# Table of volume per atom and formation energy for crystals of space group P3m1

The table below lists the volume per atom and formation energy of 11 crystals of space group P3m1, which I calculated with SevenNet-0 in SevenNet. I derived the mean atomic mass from the chemical formula, not from the calculations.

\begin{tabular}{lrrr}
\hline
crystal & volume per atom (Å³) & mean atomic mass (u) & formation energy (eV/atom) \\
\hline
GeC & 12.185 & 42 & 0.407 \\
CoNiIr & 12.391 & 103 & 0.091 \\
Si6GeC5 & 11.849 & 25 & -0.099 \\
In3Sb2As & 34.183 & 110 & -0.142 \\
In2SbAs & 33.037 & 107 & -0.158 \\
TaSi3C4 & 11.294 & 39 & -0.213 \\
TiSi2C3 & 11.291 & 23 & -0.262 \\
TiSi7C8 & 10.775 & 21 & -0.277 \\
Ga2InAs3 & 25.726 & 80 & -0.289 \\
Zn3Se2S & 22.472 & 64 & -0.743 \\
LiGaO2 & 11.150 & 27 & -1.876 \\
\hline
\end{tabular}

The smallest volume per atom in this set is that of TiSi7C8 (10.775 Å³), and the largest is that of In3Sb2As (34.183 Å³). Looking at the mean atomic masses and volumes per atom together, a higher mean atomic mass is mostly accompanied by a larger volume per atom. This does not hold for CoNiIr and Ga2InAs3. Although the mean atomic mass of CoNiIr is higher (103 u compared with 80 u), its volume per atom of 12.391 Å³ is smaller than the 25.726 Å³ of Ga2InAs3.